I used VASP with r2SCAN to calculate the minimum direct gap and ionisation energy of the 13 films that contain sulfur in this table.

```
crystal         crystal structure                    film  minimum direct gap (eV)  ionisation energy (eV)
CuAgS(010)                   Cmcm                   6.7 Å                      1.6                   5.048
GaInS3(100)                  C2/m                   8.0 Å                      2.2                   7.074
MgCdS2(11-20)                P3m1                  12.2 Å                      2.8                   6.496
HfSnS4(110)                  Imma                   5.1 Å                      1.6                   6.246
Sn2Pb3S5(010)                C2/m                   8.8 Å                      0.9                   4.199
Mg3Te2S(110)                    –  12 Å, S at the surface                      1.2                   4.365
CuAsS(010)                   Pnma                   5.6 Å                      1.1                   5.007
KBiS2(10-10)                 R-3m                   4.8 Å                      0.8                   4.211
KAgSb2S4(100)                  C2                  10.2 Å                      1.7                   5.130
BeS(10-10)               wurtzite                  11.8 Å                      4.6                   6.641
Hg3TeS2(11-20)               P3m1                   4.4 Å                      1.5                   5.537
Li2GePbS4(100)              I-42m                   6.5 Å                      2.3                   6.568
ZnS(11-20)                    R3m                   3.8 Å                      3.5                   6.403
```

On the whole, the minimum direct gap is larger where the ionisation energy is higher. GaInS3(100) and ZnS(11-20) go against this. GaInS3(100) has the higher ionisation energy of the two, 7.074 eV compared with 6.403 eV, but its minimum direct gap, 2.2 eV, is smaller than the 3.5 eV of ZnS(11-20). Similar ionisation energy does not mean similar minimum direct gap here: BeS(10-10) (6.641 eV, 4.6 eV) and Li2GePbS4(100) (6.568 eV, 2.3 eV).